This table holds calculated elastic constants C13 for 16 crystals that contain bismuth, obtained with PET-OMat-S in UPET 0.3.1. The mean atomic mass followed directly from the chemical formula.

| crystal | structure | mean atomic mass (u) | C13 (GPa) |
|---|---|---|---|
| LaTi2BiO6 | P4/mmm | 54.0 | 123 |
| BiVO4 | P-4m2 | 54.0 | 87 |
| Li2MgBi | P4/mmm | 61.8 | 12 |
| FeNi2Bi3S8 | R-3m | 75.5 | 39 |
| AlBiAsP | P3m1 | 85.5 | 15 |
| GaBiAsP | P3m1 | 96.1 | 14 |
| NaLi2LaBi2 | P-3m1 | 99.0 | 17 |
| Zr2Co2BiSb | R3m | 105.2 | 78 |
| Ga2InBi2P | I-4m2 | 117.2 | 33 |
| MnPdBiSb | P3m1 | 123.0 | 56 |
| Ag5Bi | R32 | 124.7 | 57 |
| GaIn2BBi4 | P3m1 | 143.3 | 25 |
| Cd2Bi | P6/mmm | 144.6 | 15 |
| BaHfBiSb | R3m | 161.6 | 39 |
| GdYBi2 | R-3m | 166.0 | 39 |
| HfCdBi2 | R-3m | 177.2 | 12 |

In this set, the mean atomic mass did not follow the elastic constant C13 in any recognisable pattern.